**Results for crystals that contain silicon: density, Debye temperature and longitudinal speed of sound**

The following table gives the density, Debye temperature and longitudinal speed of sound for 9 crystals that contain silicon. The values are results of MACE-MPA-0+D3(BJ) calculations run in MACE.

| crystal | structure | density (g/cm³) | elastic Debye temperature (K) | longitudinal speed of sound (km/s) |
|---|---|---|---|---|
| Si2PbN4 | Imma | 7.179 | 639 | 7.489 |
| ZrSi2Ge4SnO16 | Cm | 5.701 | 727 | 8.257 |
| Zn2Ag4Si2S7O | P1 | 4.587 | 225 | 4.031 |
| MgSc2SiO6 | P-6m2 | 3.703 | 547 | 8.019 |
| Si4GeSnO12 | C2 | 3.377 | 432 | 5.012 |
| Hf4Si3GeO16 | P-43m | 3.280 | 282 | 6.295 |
| SnSiO4 | C2 | 3.263 | 274 | 3.814 |
| CaLiSiHO4 | P2_1 | 2.689 | 655 | 7.499 |
| CaMg7Si4 | P-43m | 2.097 | 475 | 6.927 |

The Debye temperature ranges from 225 K for Zn2Ag4Si2S7O to 727 K for ZrSi2Ge4SnO16. In general, the longitudinal speed of sound is higher where the Debye temperature is higher. A counterexample is provided by Si2PbN4 and MgSc2SiO6. The former has the higher Debye temperature, 639 K as opposed to 547 K, but the lower longitudinal speed of sound, 7.489 km/s as opposed to 8.019 km/s.